Let's look at 13 point defects in crystals that contain niobium. We use VASP with HSE06 to calculate their maximum gap near the Fermi level and maximum atomic spin moment, and the table sums them up. Before these calculations, we relax the crystal structures with a different method, r2SCAN.

| crystal | crystal structure | defect | max. gap near the Fermi level (eV) | max. spin moment of an atom (μB) |
|---|---|---|---|---|
| LaNbO4 | C2/c | Sr-doped, cell of 24 atoms | 5.35 | 0.1 |
| Ba2LaNbO6 | C2/m | 16.7% Sn | 4.54 | 0.2 |
| LaYNb2O8 | C2 | 25% Zr | 4.44 | 0.3 |
| NbInO4 | P2/c | Cd-doped, cell of 24 atoms | 4.25 | 0.2 |
| ScNbSi2O8 | I-4m2 | Ga-doped, cell of 36 atoms | 4.01 | 0.1 |
| Ba3MgTaNbO9 | P3m1 | Ba vacancy (site 1 of 3), cell of 29 atoms | 3.37 | 0.5 |
| MgTaNbO6 | P-42_1m | W-doped, cell of 36 atoms | 3.07 | 0.5 |
| Y2TaNbO8 | C2 | Nb-on-Y antisite (site 1 of 2), cell of 24 atoms | 2.87 | 1.6 |
| LiNbO3 | R3c | Ru-doped, cell of 40 atoms | 2.70 | 2.1 |
| NbAlO4 | Pbcn | N-doped, cell of 48 atoms | 2.66 | 0.6 |
| Lu2TaNbO8 | P2 | Lu vacancy (site 1 of 2), cell of 23 atoms | 2.56 | 0.5 |
| LiNbO2 | P6_3/mmc | 25% Ti | 2.27 | 0.9 |
| NbFeO4 | P2/c | H interstitial, cell of 25 atoms | 1.81 | 4.2 |

When the maximum gap near the Fermi level goes up, the maximum atomic spin moment mostly goes down. Take the Nb-on-Y antisite in Y2TaNbO8 and the Lu vacancy in Lu2TaNbO8. The maximum gap near the Fermi level of the Nb-on-Y antisite in Y2TaNbO8 is larger, 2.87 eV against 2.56 eV, but its maximum atomic spin moment, 1.6 μB, is larger than that of the Lu vacancy in Lu2TaNbO8, 0.5 μB. Of all these crystals, the H interstitial in NbFeO4 shows the smallest maximum gap near the Fermi level at 1.81 eV, while Sr-doped LaNbO4 reaches 5.35 eV, the largest maximum gap near the Fermi level here.